### Crystals that contain thallium: density, minimum optical phonon frequency, mean nearest-neighbour distance and elastic constant C33

Below are 12 crystals that contain thallium with their density, minimum optical phonon frequency, mean nearest-neighbour distance and elastic constant C33. All values are calculated: PBE, run in the unnamed code.

| crystal | structure | density (g/cm³) | min. optical phonon at Γ (cm⁻¹) | mean nearest-neighbour distance (Å) | C33 (GPa) |
|---|---|---|---|---|---|
| ZnAlTlO4 | R3m | 7.02 | 79 | 1.979 | 244 |
| ZnGaTlO4 | R3m | 7.51 | 71 | 2.024 | 213 |
| ScZnTlO4 | R3m | 6.60 | 67 | 2.071 | 190 |
| ZnInTlO4 | R3m | 7.50 | 60 | 2.104 | 165 |
| KTlSnF6 | P3m1 | 4.99 | -43 | 2.211 | 31 |
| YTlO3 | R32 | 7.54 | 93 | 2.245 | 152 |
| ScTl3C3 | P6_3/mmc | 9.33 | -196 | 2.374 | 76 |
| CsTlPtBr3Cl3 | R3m | 4.84 | 11 | 2.670 | 18 |
| Al2GaTlSb4 | P-4m2 | 5.26 | 29 | 2.730 | 63 |
| MgTl2As2 | R-3m | 6.96 | 31 | 2.853 | 61 |
| Tl2Te5 | I4/m | 6.58 | 21 | 2.963 | 34 |
| La2TlCdAg4 | P4/mmm | 8.82 | -31 | 3.137 | 72 |

The elastic constant C33 and the mean nearest-neighbour distance tend to move in opposite directions here. La2TlCdAg4 and KTlSnF6 go against this. La2TlCdAg4 has the higher elastic constant C33 (72 GPa against 31 GPa), yet its mean nearest-neighbour distance is larger: 3.137 Å against 2.211 Å. MgTl2As2 and CsTlPtBr3Cl3 break the tendency too. MgTl2As2 has the higher elastic constant C33 (61 GPa against 18 GPa), yet its mean nearest-neighbour distance is larger (2.853 Å against 2.670 Å). Averaged over the 5 crystals that contain oxygen, the elastic constant C33 is 193 GPa. For the others it is 51 GPa.

I expect the PBE densities to be slightly low, since PBE usually gives volumes a bit larger than measured. I report imaginary phonon frequencies as negative numbers here. Any such entry shows that the structure is not stable as given.